# Values of minimum direct gaps calculated for crystals of space group R-3m

The 15 crystals of space group R-3m in the table were treated with r2SCAN+rVV10 in VASP, and their minimum direct gaps are given as calculated. All structures were first relaxed with PBE+D3(BJ) and then used for these calculations. The mean atomic mass is independent of the calculations, being determined by the formula.

| crystal | minimum direct gap (eV) | mean atomic mass (u) |
|---|---|---|
| MgF2 | 7.5 | 21 |
| MgCl2 | 6.4 | 32 |
| MgBr2 | 5.2 | 61 |
| ZnCl2 | 5.0 | 45 |
| CdCl2 | 4.2 | 61 |
| MgI2 | 4.2 | 93 |
| HfNCl | 2.9 | 76 |
| CdI2 | 2.8 | 122 |
| HfBrN | 2.8 | 91 |
| In2S3 | 1.3 | 65 |
| Sc2Te3 | 1.3 | 95 |
| Bi2Se3 | 0.4 | 131 |
| Bi2Se2S | 0.4 | 122 |
| Sb2S3 | 0.3 | 68 |
| Bi2Te2Se | 0.2 | 150 |

Crystals with a higher mean atomic mass tend to have a smaller minimum direct gap. One departure from this trend concerns CdI2 and Sb2S3. Although the mean atomic mass of CdI2 is higher (122 u versus 68 u), its minimum direct gap is larger (2.8 eV versus 0.3 eV). A mean minimum direct gap of 5.8 eV is found for the 4 crystals that contain magnesium, compared with 2.0 eV for all others.